Calculated density, effective electron mass and band gap for crystals that contain carbon

I calculated the density, effective electron mass and band gap of 17 crystals that contain carbon with PBEsol. The program used was SIESTA. The results are collected in the table. The mean atomic mass depends only on the chemical formula. It is therefore not a calculated property. PBEsol tends to give band gaps below the measured values. Some of these crystals exist only on paper. Calculations like ours cannot show whether all of them can be made.

```
crystal,structure,density (g/cm³),electron mass (mₑ),band gap (eV),mean atomic mass (u)
Al4SeCN2,I-42m,3.5,0.20,0.37,28.37
CdSe3C,R-3c,5.2,0.20,0.37,72.27
Sc3C2Cl,P-3m1,3.7,0.30,0.38,32.39
SnH5CI3N2,Amm2,3.7,0.22,0.56,45.37
CdCS3,R-3c,3.7,0.49,0.68,44.12
SnC,P6_3mc,6.7,0.09,0.97,65.36
Ti2Si3C5,R3m,3.5,0.96,0.98,24.00
SiC5,P3m1,3.3,0.42,1.08,14.69
ZrSi5C6,P31m,3.7,0.55,1.22,25.31
Ge3Pb2C5,C2,8.0,0.14,1.26,69.23
Sr2SiCN4,C2/m,3.2,0.58,1.43,33.92
BaCdC2S2N2Cl2,Pm,3.4,0.67,2.38,43.68
ZnCdC2O6,R-3,4.8,0.70,3.36,29.78
Li2CN2,I4/mmm,1.5,0.89,3.77,10.78
CsCSN,Pnma,3.2,0.91,4.06,47.75
CaZnC2O6,R-3,3.5,1.10,4.11,22.55
KCaCO3F,P-6m2,2.7,0.60,4.55,22.60
```

The effective electron mass and the band gap seem to rise together. There may be exceptions to this. The trend does not hold for CdCS3 and Ge3Pb2C5. CdCS3 has an effective electron mass of 0.49 mₑ, while Ge3Pb2C5 has 0.14 mₑ. However, CdCS3 has a band gap of 0.68 eV, which is smaller than the 1.26 eV of Ge3Pb2C5. CaZnC2O6 has an effective electron mass of 1.10 mₑ. This is the largest effective electron mass in the table. SnC has the smallest effective electron mass, at 0.09 mₑ.